This entry records band gap and ionisation energy for 13 films that contain caesium. None of the values are measured: each comes from a PBEsol calculation in SIESTA.

| crystal | crystal structure | film | band gap (eV) | ionisation energy (eV) |
|---|---|---|---|---|
| CsNbF6(11-20) | R-3 | 8.0 Å | 5.5 | 9.388 |
| CsAsF6(11-20) | R-3 | 3.7 Å | 5.0 | 8.876 |
| CsReO4(001) | I4_1/amd | 7.3 Å | 4.3 | 7.000 |
| Cs2SnBrCl5(100) | I4mm | 14.8 Å | 2.3 | 6.761 |
| CsSO2F(010) | Pnma | 9.5 Å | 3.7 | 6.311 |
| Cs2TeCl6(111) | Fm-3m | 12.0 Å | 2.5 | 6.177 |
| Cs2PtBr6(110) | Fm-3m | 3.8 Å | 1.7 | 5.926 |
| Cs2PtBr4F2(110) | – | 8 Å, F at the surface | 1.5 | 5.618 |
| Cs2NaScI6(110) | Fm-3m | 16.8 Å | 2.1 | 5.499 |
| Cs2NF(100) | – | 7 Å, Cs at the surface | 0.6 | 3.670 |
| Cs2PtC2(11-20) | P-3m1 | 8.6 Å | 0.9 | 2.061 |
| CsCuO(100) | Cmcm | 11.8 Å | 1.1 | 2.050 |
| CsKPtC2(11-20) | – | 10 Å, Cs at the surface | 1.0 | 1.668 |

The largest band gap in the table belongs to CsNbF6(11-20) (5.5 eV), and the smallest to Cs2NF(100) (0.6 eV). There is a general tendency in the table for a larger band gap to go with a higher ionisation energy, although it does not hold for every pair.

It does not hold for CsCuO(100) against Cs2NF(100): band gap 1.1 eV against 0.6 eV, but ionisation energy 2.050 eV against 3.670 eV, so the ionisation energy of CsCuO(100) is lower. The 4 crystals that contain platinum have a mean band gap of 1.3 eV, against 3.0 eV for the others.